This entry collects calculated values of the maximum atomic spin moment, lattice parameter c and volume per atom for 10 crystals of space group I-42d that contain fluorine. All calculations were carried out in VASP at the PBE+U level.

| crystal | max. spin moment of an atom (μB) | c (Å) | volume per atom (Å³) |
|---|---|---|---|
| MnCr2F12 | 4.6 | 15.753 | 15.4 |
| V2CdF12 | 0.0 | 15.979 | 17.0 |
| FeSb2F12 | 3.8 | 16.162 | 16.7 |
| MnIr2F12 | 4.7 | 16.300 | 16.4 |
| MgV2F12 | 0.0 | 15.847 | 15.1 |
| MnP2F12 | 4.7 | 15.076 | 13.9 |
| MnAs2F12 | 4.7 | 15.637 | 15.3 |
| FeP2F12 | 3.8 | 14.864 | 13.5 |
| MnBi2F12 | 4.7 | 16.766 | 18.6 |
| NiP2F12 | 1.9 | 15.131 | 12.9 |

At the upper end of the volume per atom values stands MnBi2F12, with 18.6 Å³. At the lower end stands NiP2F12, with 12.9 Å³. For most pairs of crystals in the table, the one with the larger lattice parameter c also has the larger volume per atom.

An exception is MnIr2F12 compared with V2CdF12: its lattice parameter c is larger, 16.300 Å against 15.979 Å, yet its volume per atom, 16.4 Å³, is smaller than the 17.0 Å³ of V2CdF12. A mean volume per atom of 13.4 Å³ is found for the 3 entries that contain phosphorus, compared with 16.4 Å³ for the rest of the table.